### Table of formation energy, band gap, mean nearest-neighbour distance and effective electron mass for crystals that contain oxygen

The values in this table are calculated formation energy, band gap, mean nearest-neighbour distance and effective electron mass for 10 crystals that contain oxygen, obtained with PBEsol as implemented in VASP.

```
crystal    structure  formation energy (eV/atom)  band gap (eV)  mean nearest-neighbour distance (Å)  electron mass (mₑ)
LaIn2BiO6        R32                      -1.966          1.948                                 2.18                 0.6
ScBiO3          Pnma                      -2.460          2.813                                 2.14                 0.6
Mg5ZnO6         Cmmm                      -2.588          2.733                                 2.10                 0.3
Ca2In2O5        Pmm2                      -2.153          1.248                                 2.08                 0.3
HfTi2O6        P-3m1                      -3.135          1.494                                 2.05                 1.2
Sc2Ti2O7       Fd-3m                      -3.304          2.265                                 1.98                 1.1
YTaO4           C2/m                      -3.287          3.755                                 1.97                 1.1
Ga2CdO4           Cc                      -1.616          0.989                                 1.89                 0.2
LaMgAlO4        I4mm                      -2.556          2.371                                 1.89                 0.4
HfSi3O8         P2/m                      -2.898          1.759                                 1.82                 0.7
```

Of all entries, HfTi2O6 has the largest effective electron mass (1.2 mₑ) and Ga2CdO4 the smallest (0.2 mₑ). The effective electron mass and the formation energy tend to move in opposite directions: a larger effective electron mass usually goes with a lower formation energy. LaIn2BiO6 and Mg5ZnO6 go against this tendency. The effective electron mass of LaIn2BiO6 is larger (0.6 mₑ against 0.3 mₑ), yet its formation energy is higher: -1.966 eV/atom against -2.588 eV/atom.